This table collects calculated values for 10 crystals of space group P4_2/nmc. The properties shown are band gap and density, and every value comes from PBEsol calculations in the unnamed code.

| crystal | band gap (eV) | density (g/cm³) |
|---|---|---|
| TiS2 | 0.0 | 3.538 |
| TiSe2 | 0.0 | 5.535 |
| Zn3Sb2 | 0.0 | 6.064 |
| ZrS2 | 0.7 | 4.296 |
| Zn3P2 | 0.2 | 4.791 |
| TiO2 | 2.5 | 4.574 |
| SnO2 | 0.9 | 7.319 |
| Nb4O5 | 0.0 | 7.153 |
| ZrSe2 | 0.4 | 5.934 |
| Zn3As2 | 0.0 | 5.771 |

The crystal with the highest density is SnO2 (7.319 g/cm³), and the one with the lowest density is TiS2 (3.538 g/cm³). Sorting the crystals by density does not bring any order into the band gap. In this table, the two properties are not clearly related. It helps to compare groups. Among the 3 crystals that contain titanium, the density averages 4.549 g/cm³, whereas the remaining crystals average 5.904 g/cm³.